Computed distance to the site's neighbours and change in volume per atom of point defects in crystals that contain silicon

This table records the calculated distance to the site's neighbours and change in volume per atom for 10 point defects in crystals that contain silicon. All calculations were done with PET-MAD-S 1.6 in UPET 0.3.1.

| crystal | crystal structure | defect | mean distance to neighbours (Å) | change in volume (%) |
|---|---|---|---|---|
| Si2GeC | P3m1 | 25% P | 2.248 | −2.0 |
| CaSi2 | R-3m | 6.25% Sb, −1.2% biaxial strain in the (0001) plane | 2.583 | 1.0 |
| Si9Ge | Cm | 11.1% B | 2.084 | −8.3 |
| Si3Sn5 | P-43m | B-doped, cell of 32 atoms | 2.336 | −2.6 |
| SrCaAl4Si4 | P2/m | 25% In | 2.653 | 3.7 |
| Si5Ge5Pb2 | P3m1 | Sb-doped, cell of 36 atoms | 2.550 | 0.2 |
| TaSi2 | P6_222 | 16.7% Hf | 2.720 | 2.0 |
| Si2Ge3Sn2C | Pmm2 | 25% Ga | 2.143 | −3.3 |
| Ni3PtSi4 | Pm | 8.33% Pd | 2.599 | 1.5 |
| PdPt2IrSi4 | Pm | 25% Ge | 2.630 | 2.4 |

Crystals with a larger change in volume per atom mostly had a larger distance to the site's neighbours as well. The tendency did not hold for Si2GeC with 25% P and B-doped Si3Sn5. Although the change in volume per atom of Si2GeC with 25% P was larger (−2.0 %, compared with −2.6 %), its distance to the site's neighbours came out smaller (2.248 Å, compared with 2.336 Å).